The table lists the band gap, ionisation energy and electron affinity of 9 films that contain nitrogen. All values were calculated with HSE06@PBE in GPAW 26.7.0. Relaxation of the structures was done beforehand, with PBE.

```
crystal         crystal structure    film  band gap (eV)  ionisation energy (eV)  electron affinity (eV)
Li4IN(11-20)                 R-3m   3.9 Å          2.392                    4.37                     2.0
TaNO(010)                  P2_1/c  10.1 Å          1.748                    4.01                     2.3
Al5InN6(10-10)               P31m   9.6 Å          3.580                    6.92                     3.3
ZnSiN2(11-20)                P3m1  13.8 Å          2.303                    6.00                     3.7
NbNO(110)                  I4_1md   4.2 Å          2.633                    6.46                     3.8
SiGeN2O(010)                   Cc   8.5 Å          3.615                    7.49                     3.9
AlIn2N3(100)               Cmc2_1  10.3 Å          1.789                    6.00                     4.2
Ga2InN3(010)                   Cm  15.0 Å          1.657                    6.02                     4.4
GaBPN(11-20)                  R3m   4.8 Å          1.372                    5.82                     4.5
```

- Of all entries, the band gap of SiGeN2O(010) is largest (3.615 eV). That of GaBPN(11-20) is smallest (1.372 eV).
- The ionisation energy and the band gap tend to rise together. A higher ionisation energy is mostly found with a larger band gap.
- Ga2InN3(010) is an exception. Its ionisation energy is higher than that of Li4IN(11-20) (6.02 eV against 4.37 eV). Yet its band gap, 1.657 eV, is smaller than that of Li4IN(11-20), 2.392 eV.
- A further exception is given by GaBPN(11-20) and TaNO(010). The ionisation energy of GaBPN(11-20) is higher, 5.82 eV compared with 4.01 eV. Its band gap, however, is smaller: 1.372 eV for GaBPN(11-20), 1.748 eV for TaNO(010).